The table below lists gap between filled and empty levels, defect formation energy and maximum shift of a host atom for 9 point defects in crystals that contain selenium, calculated with PBE+D3(BJ) in GPAW.

```
crystal     crystal structure                                                                        defect  gap between filled and empty levels (eV)  defect formation energy (eV)  max. shift of a host atom (Å)
Bi4Se3                   R-3m                          Bi vacancy (next to 3 Bi and 3 Se), cell of 27 atoms                                     0.000                         0.987                           0.31
ZrHfSe2S2                  Pm                                             Hf interstitial, cell of 25 atoms                                     0.000                        −1.502                           0.21
GaSe                      R3m                             Ga-on-Se antisite (site 2 of 2), cell of 28 atoms                                     0.000                         1.964                           0.16
MoSeS                   P-6m2                             Se-on-Mo antisite (next to 6 S), cell of 24 atoms                                     0.056                         5.769                           0.13
W2SeS3                   P3m1                                              H interstitial, cell of 25 atoms                                     0.000                         1.309                           0.09
Hf2Se3S                 P-3m1                              S-on-Se antisite (site 1 of 3), cell of 36 atoms                                     0.289                        −0.556                           0.04
Mo4Se3S5                   Pm                              Se-on-S antisite (site 1 of 5), cell of 24 atoms                                     0.623                         0.497                           0.03
Ga2In2SeS3               P3m1  S-on-Se antisite, +1.5% biaxial strain in the (0001) plane, cell of 32 atoms                                     0.610                        −0.355                           0.02
WSeS                       Cm                              S-on-Se antisite (site 1 of 4), cell of 24 atoms                                     0.852                        −0.584                           0.02
```

The table shows a tendency for gap between filled and empty levels to be smaller where maximum shift of a host atom is larger. The Se-on-Mo antisite in MoSeS and the H interstitial in W2SeS3 do not fit this pattern. Maximum shift of a host atom is larger for the Se-on-Mo antisite in MoSeS (0.13 Å against 0.09 Å), while its gap between filled and empty levels is larger (0.056 eV against 0.000 eV). The defects are neutral. Their energies are for atoms exchanged with the pure elements.